# Band gap and mean nearest-neighbour distance of crystals of four elements

This table holds band gap and mean nearest-neighbour distance for 11 crystals of four elements. The calculations used r2SCAN as implemented in VASP.

```json
[
  {"crystal": "KLaHf2O6", "structure": "P4/mmm", "band gap (eV)": 4.061, "mean nearest-neighbour distance (Å)": 2.202},
  {"crystal": "Al3GaAg4S8", "structure": "C2", "band gap (eV)": 2.225, "mean nearest-neighbour distance (Å)": 2.334},
  {"crystal": "Li2AlGaTe4", "structure": "Pc", "band gap (eV)": 2.146, "mean nearest-neighbour distance (Å)": 2.660},
  {"crystal": "Mg2ZrHfO6", "structure": "Fm-3m", "band gap (eV)": 1.461, "mean nearest-neighbour distance (Å)": 2.192},
  {"crystal": "Ga2BSbAs2", "structure": "P3m1", "band gap (eV)": 0.990, "mean nearest-neighbour distance (Å)": 2.300},
  {"crystal": "Ag3Bi2SbSe6", "structure": "P-3m1", "band gap (eV)": 0.234, "mean nearest-neighbour distance (Å)": 2.883},
  {"crystal": "Ti2NbCo8Cu", "structure": "Pmm2", "band gap (eV)": 0.000, "mean nearest-neighbour distance (Å)": 2.419},
  {"crystal": "Ta2Nb3C2N3", "structure": "Amm2", "band gap (eV)": 0.000, "mean nearest-neighbour distance (Å)": 2.230},
  {"crystal": "KYNb2O6", "structure": "I-42m", "band gap (eV)": 0.000, "mean nearest-neighbour distance (Å)": 2.125},
  {"crystal": "Ga6Sb3AsP2", "structure": "Pm", "band gap (eV)": 0.000, "mean nearest-neighbour distance (Å)": 2.470},
  {"crystal": "Pd4Bi4Te3Se", "structure": "R3", "band gap (eV)": 0.000, "mean nearest-neighbour distance (Å)": 2.748}
]
```

For the 3 crystals that contain niobium, the band gap averages 0.000 eV. The remaining crystals average 1.390 eV. The band gap and the mean nearest-neighbour distance show no clear relation in this table.